Here are 10 point defects in crystals that contain niobium with their density of states near the Fermi level and substitution energy. Every value comes from an rVV10 calculation run in VASP.

```
crystal,crystal structure,defect,DOS within 0.4 eV of the Fermi level (states/eV per atom),substitution energy (eV)
NbS2,P6_3/mmc,"In-doped, cell of 24 atoms",0.64,3.829
NbMoTe4,P-6m2,"Fe-doped, cell of 24 atoms",0.62,1.172
NbMoS4,Cm,"Te-doped, cell of 36 atoms",0.55,1.230
NbVS4,P-6m2,"Ru-doped, cell of 24 atoms",0.35,0.852
NbSnSeS3,Cm,"As-doped, cell of 36 atoms",0.31,1.873
NbWSe4,P-6m2,"Sb-doped, cell of 24 atoms",0.29,3.693
TaNbPdSe6,Cm,"As-doped, cell of 45 atoms",0.26,1.187
NbSn2S6,P-3m1,"Se-doped, cell of 36 atoms",0.26,0.421
NbWS4,P-6m2,"Sb-doped, cell of 24 atoms",0.24,4.696
NbS3,P-1,"Zr-doped, cell of 32 atoms",0.24,-1.501
```

In this table, substitution energy and density of states near the Fermi level show no clear connection. The substitution energy barely differs between Fe-doped NbMoTe4 (1.172 eV) and As-doped TaNbPdSe6 (1.187 eV), but the density of states near the Fermi level clearly does, at 0.62 states/eV per atom and 0.26 states/eV per atom.

These are neutral defects, and any atom added or removed is exchanged with its pure element.